Crystals that contain scandium, calculated effective hole mass, band gap and mean nearest-neighbour distance

Below are effective hole mass, band gap and mean nearest-neighbour distance of 13 crystals that contain scandium. All values were calculated with PBE in VASP.

```
crystal,hole mass (mₑ),band gap (eV),mean nearest-neighbour distance (Å)
Sc2BiN3 (Immm),0.213,0.51,2.2571
ScGa3In4N8 (Pm),0.280,0.48,2.0379
Sc6AlGaN8 (Pmm2),0.389,0.45,2.1894
YSc2Al2N5 (C2/m),0.417,0.63,2.1426
Sc5InN6 (Cm),0.423,1.13,2.1538
Y2Sc2InN5 (R3m),0.428,0.62,2.3383
YSc3Ga2N6 (Pmm2),0.446,0.88,2.2058
Sc2AlN3 (R3),0.549,1.83,1.9981
YScGaN3 (P3m1),0.628,0.85,2.2647
Sc4AlIn2N7 (Imm2),0.642,1.06,2.2124
ScInTe3 (Cc),0.768,1.11,2.8305
ScB3N4 (P-43m),1.682,2.91,1.7003
LaYScSbO6 (R3),4.077,2.97,2.2071
```

Of all crystals here, LaYScSbO6 has the largest band gap and Sc6AlGaN8 the smallest. The effective hole mass and the band gap tend to rise together: a larger effective hole mass mostly comes with a larger band gap. Compare YScGaN3 and Sc5InN6: the effective hole mass is larger for YScGaN3 (0.628 mₑ, against 0.423 mₑ), but the band gap is smaller (0.85 eV, against 1.13 eV). Mean band gap: 0.67 eV for the 4 crystals that contain gallium, 1.42 eV for the rest.